## Band gaps of crystals that contain tellurium

Using VASP with G0W0@PBE, we computed the band gaps of 11 crystals that contain tellurium. The table gives the values. The crystal structures had been relaxed with PBE before these calculations. The mean atomic mass needed no calculation beyond the formula.

| crystal | structure | mean atomic mass (u) | band gap (eV) |
|---|---|---|---|
| BeTe | zinc blende | 68.31 | 2.86 |
| LaTeCl | Pnma | 100.65 | 1.84 |
| KNaTe | half-Heusler | 63.23 | 3.30 |
| KBiTe2 | R-3m | 125.82 | 1.64 |
| In2Te3 | Imm2 | 122.49 | 0.75 |
| WTeO6 | R-3 | 50.93 | 2.89 |
| SrTe | rock salt | 107.61 | 2.90 |
| Tl3SbTe3 | R3m | 159.67 | 0.97 |
| Li2Te | antifluorite | 47.16 | 3.71 |
| SrLi3InTe4 | P-43m | 81.52 | 2.06 |
| MgTe | P6_422 | 75.95 | 2.62 |

The band gap ranged from 0.75 eV for In2Te3 to 3.71 eV for Li2Te. On the whole, the band gap tended to be smaller where the mean atomic mass was higher. Comparing SrTe with MgTe gave an exception. SrTe had a higher mean atomic mass, 107.61 u against 75.95 u, and still a band gap that was larger, 2.90 eV against 2.62 eV.